Density and band gap of crystals that contain fluorine

The table below lists the density and band gap of 19 crystals that contain fluorine, as calculated with PBE in VASP 6.6.1. The mean atomic mass is obtained from the formula, not from the computational results.

| crystal | structure | density (g/cm³) | mean atomic mass (u) | band gap (eV) |
|---|---|---|---|---|
| MgZnF4 | P-42_1m | 3.9 | 27.6 | 4.6 |
| SbHF2 | P4/mmm | 3.3 | 40.2 | 0.0 |
| KNaF2 | P4/mmm | 2.4 | 25.0 | 5.4 |
| Ba3PbF8 | Pm-3m | 5.4 | 64.3 | 5.4 |
| ZnF2 | rutile | 4.7 | 34.5 | 3.5 |
| LiAg5F6 | P-3m1 | 6.6 | 55.0 | 0.0 |
| ScHF2 | P4/mmm | 2.2 | 21.0 | 3.0 |
| ScF3 | ReO3 type | 2.5 | 25.5 | 6.1 |
| Cs2GeF6 | Fm-3m | 3.9 | 50.3 | 6.0 |
| BaBPF10 | P-62m | 3.0 | 28.4 | 7.3 |
| Na4Cl3F | Pm-3m | 2.1 | 27.2 | 4.9 |
| BaSiF6 | P2/m | 4.0 | 34.9 | 1.8 |
| SnPbF4 | P2_1 | 5.8 | 67.0 | 3.3 |
| Ba2NF | P-3m1 | 5.6 | 76.9 | 1.6 |
| Na2BrF | Pmmn | 3.0 | 36.2 | 3.3 |
| ScCuF4 | R-3m | 4.2 | 30.7 | 0.7 |
| LuVN2F2 | P-4m2 | 6.9 | 48.7 | 0.5 |
| HfMoO4F2 | Pmmm | 4.9 | 47.1 | 0.0 |
| Cd3Br3ClF2 | Fmm2 | 3.9 | 72.3 | 1.9 |

The density is highest for LuVN2F2, with 6.9 g/cm³, and lowest for Na4Cl3F, with 2.1 g/cm³. As a rule, those crystals whose mean atomic mass is higher also have a density that is higher. An exception is Cd3Br3ClF2 compared with LuVN2F2. Its mean atomic mass is higher: 72.3 u versus 48.7 u. Its density is lower: 3.9 g/cm³ versus 6.9 g/cm³. Cd3Br3ClF2 has heavier atoms than LuVN2F2 yet is less dense. The larger volume per atom, 30.73 Å³ against 11.72 Å³, accounts for this. For the 3 crystals that contain sodium, the density averages 2.5 g/cm³. The other crystals have a mean value of 4.4 g/cm³. Band gaps calculated with PBE are usually smaller than measured ones. Calculations with PBE usually yield slightly larger volumes than measurement, and correspondingly slightly lower densities. Such calculations leave open whether every crystal listed can be made. Some exist only on paper.